## Films with (100) faces and their computed work function and surface energy

We computed work function and surface energy with r2SCAN in GPAW 26.7.0 for 16 films with (100) faces, and the table gives the results.

| crystal | crystal structure | film | work function (eV) | surface energy (J/m²) |
|---|---|---|---|---|
| TaPt3(100) | Pmmn | 6.8 Å | 5.1 | 1.9 |
| LaNi2Ge2(100) | I4/mmm | 8.3 Å | 4.0 | 1.3 |
| TiCoSiGe(100) | Pmn2_1 | 3.8 Å | 4.7 | 1.5 |
| Co3Ni2Si10(100) | C2/m | 10.9 Å | 5.0 | 2.1 |
| V3B2(100) | P4/mbm | 5.7 Å | 4.1 | 4.1 |
| TiNiGe2(100) | Pmn2_1 | 7.7 Å | 4.4 | 1.2 |
| NbWSi2Ge2(100) | C2/m | 16.3 Å | 4.3 | 1.7 |
| ZrAl3(100) | I4/mmm | 4.0 Å | 3.9 | 1.8 |
| YC2(100) | I4/mmm | 5.4 Å | 3.1 | 1.4 |
| TiNbSi2Ge2(100) | C2 | 6.4 Å | 4.3 | 1.8 |
| Ti2Cu(100) | I4/mmm | 4.3 Å | 3.7 | 2.3 |
| Pd4S(100) | P-42_1c | 7.7 Å | 4.9 | 1.3 |
| Hf3Si2(100) | P4/mbm | 7.0 Å | 3.9 | 2.5 |
| Nb2Mo3(100) | C2/m | 12.9 Å | 3.6 | 2.8 |
| Hf2Al3(100) | Fdd2 | 4.7 Å | 4.4 | 1.9 |
| NiRuSi2(100) | P2_1 | 9.1 Å | 4.5 | 2.6 |

Knowing the surface energy of a crystal here tells you little about its work function. At one end of the work function range we find TaPt3(100) with 5.1 eV, and at the other end YC2(100) with 3.1 eV.